For 14 crystals of three elements, the minimum optical phonon frequency and Debye temperature were computed at the SevenNet-0 level in SevenNet and are listed here.

| crystal | min. optical phonon at Γ (cm⁻¹) | elastic Debye temperature (K) |
|---|---|---|
| NiPtSi (half-Heusler) | 187.3 | 221.4 |
| LaSmCl6 (P-6) | 74.5 | 229.7 |
| Pd3PtSi8 (Pm-3m) | 56.3 | 235.5 |
| Al3CuPt (P3m1) | 86.7 | 262.6 |
| Al2RhIr (P4/mmm) | 85.5 | 276.6 |
| Al3SbAs2 (I-4m2) | 76.5 | 288.5 |
| MgCuO2 (Pm) | 35.3 | 288.6 |
| Zn4Cd3O7 (Imm2) | 40.8 | 306.8 |
| ZrHfSi4 (P2/c) | 75.1 | 366.0 |
| Y3GaO6 (R3) | 141.4 | 459.6 |
| Hf2GeO6 (P-3m1) | -138.2 | 471.2 |
| TiVSi4 (F222) | 147.8 | 518.8 |
| Zr2SiN4 (Cc) | 93.2 | 526.2 |
| ZrAlC2 (R-3m) | 207.1 | 669.9 |

At the top of the range for minimum optical phonon frequency was ZrAlC2 with 207.1 cm⁻¹. At the bottom was Hf2GeO6 with -138.2 cm⁻¹. No clear trend linked the Debye temperature to the minimum optical phonon frequency in this set of crystals. The 4 crystals that contain oxygen had a mean minimum optical phonon frequency of 19.8 cm⁻¹, the others one of 109.0 cm⁻¹.

In the phonon table, negative frequencies stood for imaginary ones, which meant that the structure was not stable in this form.